## Calculated formation energy, effective electron mass and minimum direct gap of crystals that contain nitrogen

Using VASP with PBEsol, we calculated the formation energy, effective electron mass and minimum direct gap of 8 crystals that contain nitrogen. The results are tabulated here. The formula alone determines the mean atomic mass listed in the table.

| crystal | formation energy (eV/atom) | mean atomic mass (u) | electron mass (mₑ) | minimum direct gap (eV) |
|---|---|---|---|---|
| CaMgC2N4 (C2/m) | -0.806 | 18.05 | 0.66 | 4.187 |
| CdN2 (I4/mmm) | 0.389 | 46.81 | 2.54 | 3.268 |
| Ti4SN4O (Cm) | -1.599 | 29.56 | 1.02 | 2.076 |
| Sc3NO3 (R-3m) | -3.083 | 28.12 | 0.62 | 1.826 |
| B5P4N (Cm) | -0.390 | 19.20 | 0.37 | 1.089 |
| Li5GaTeN2 (P4/mmm) | -0.508 | 28.89 | 0.21 | 0.536 |
| YScAlN3 (C2/m) | -1.565 | 33.81 | 0.27 | 0.392 |
| Sn3N4 (I-43d) | 0.192 | 58.88 | 0.09 | 0.295 |

Where the effective electron mass is larger, the minimum direct gap is usually larger too. An exception is CdN2, whose effective electron mass of 2.54 mₑ exceeds that of CaMgC2N4 (0.66 mₑ), yet whose minimum direct gap (3.268 eV) is smaller than that of CaMgC2N4 (4.187 eV). Minimum direct gaps range from 0.295 eV for Sn3N4 to 4.187 eV for CaMgC2N4. Calculations of this kind do not show whether all of these crystals can be made, and some exist only on paper.